I used Quantum ESPRESSO 7.5 with PBE to calculate the minimum direct gap and ionisation energy of 11 films that contain nitrogen. The table collects the results.

```
crystal           crystal structure                     film  minimum direct gap (eV)  ionisation energy (eV)
Y3Sc2InN6(010)                    –    7 Å, Y at the surface                      0.8                   3.300
ScAlInN3(100)                     –  10 Å, Sc at the surface                      1.4                   3.463
Sc2AlN3(110)                 I4/mmm                    8.8 Å                      0.8                   3.617
Sc3Al2BN6(11-20)                  –    9 Å, B at the surface                      1.1                   3.662
ScInN2(11-20)                     –   7 Å, Sc at the surface                      1.3                   3.762
YScInN3(010)                   Imm2                    9.5 Å                      1.4                   3.883
In2B2P3N(11-20)                   –    7 Å, N at the surface                      0.8                   4.605
ScAlGaN3(001)                     –  13 Å, Ga at the surface                      0.4                   4.813
Ga4In2AsP4N(100)                  –    8 Å, N at the surface                      1.0                   5.181
InAlN2(11-20)                     –   7 Å, Al at the surface                      1.1                   5.456
ZnGeN2(11-20)                   R3m                    4.8 Å                      0.9                   5.597
```

No crystal here has an ionisation energy above that of ZnGeN2(11-20) (5.597 eV) or below that of Y3Sc2InN6(010) (3.300 eV). In these data the ionisation energy shows no clear dependence on the minimum direct gap. For the crystals that contain scandium, 7 in all, the ionisation energy averages 3.786 eV, while the others average 5.210 eV.